## Crystals that contain antimony compared by band gaps

This entry covers 9 crystals that contain antimony. Their band gaps were calculated with PBEsol, using GPAW. r2SCAN was used for the preceding structure relaxation. The mean atomic mass needs no calculation. The formula fixes it.

```
crystal       structure  band gap (eV)  mean atomic mass (u)
YSb           rock salt          0.000                   105
Ga2InSb3           Imm2          0.000                   103
WMoSbAsP2            Pm          0.000                    90
Ga3Sb2As           P3m1          0.000                    88
Ga3SbAsP           Imm2          0.273                    73
Al5Ga3Sb2As6         Cm          0.653                    65
Al3SbAsP           Imm2          1.041                    51
Na3Sb          P6_3/mmc          0.421                    48
B3SbAsP            Imm2          0.559                    43
```

Along B3SbAsP 0.559 eV, Al3SbAsP 1.041 eV, Ga3SbAsP 0.273 eV, only one element changes, each time to the next one down its group. The band gap goes up at some steps and down at others. The band gap tends to fall as the mean atomic mass rises. Some crystals do not follow this. Compare Al5Ga3Sb2As6 with Na3Sb. The mean atomic mass of Al5Ga3Sb2As6 is higher, at 65 u versus 48 u. Its band gap, at 0.653 eV versus 0.421 eV, is larger all the same.